## Numerical experiment: energy above the bulk, electron affinity and effective hole mass of sheets that contain tellurium

LDA calculations in CP2K 2026.2 supplied the energy above the bulk, electron affinity and effective hole mass of the 6 sheets that contain tellurium in the following table.

| crystal | form | energy above the bulk (J/m²) | electron affinity (eV) | hole mass (mₑ) |
|---|---|---|---|---|
| BiSbTe3 | 3 layers | 0.31 | 4.70 | 0.5 |
| Sn2BiSb3Te8 | 2 layers | 0.26 | 4.54 | 0.3 |
| In2TeSe | 2 layers | 0.18 | 4.50 | 1.5 |
| MoTe2 | 4 layers | 0.25 | 4.16 | 1.1 |
| As2Te2S | single layer | 0.24 | 4.02 | 0.4 |
| FeTe2C2N2 | single layer | 0.17 | 3.51 | 1.4 |

The electron affinity ranges from 3.51 eV for FeTe2C2N2 to 4.70 eV for BiSbTe3. The energy above the bulk and the electron affinity broadly go together: crystals whose energy above the bulk is higher mostly have a larger electron affinity. MoTe2 and In2TeSe do not fit the pattern. With 0.25 J/m², MoTe2 has a higher energy above the bulk than In2TeSe with 0.18 J/m², yet the electron affinity of MoTe2 (4.16 eV) is smaller than that of In2TeSe (4.50 eV).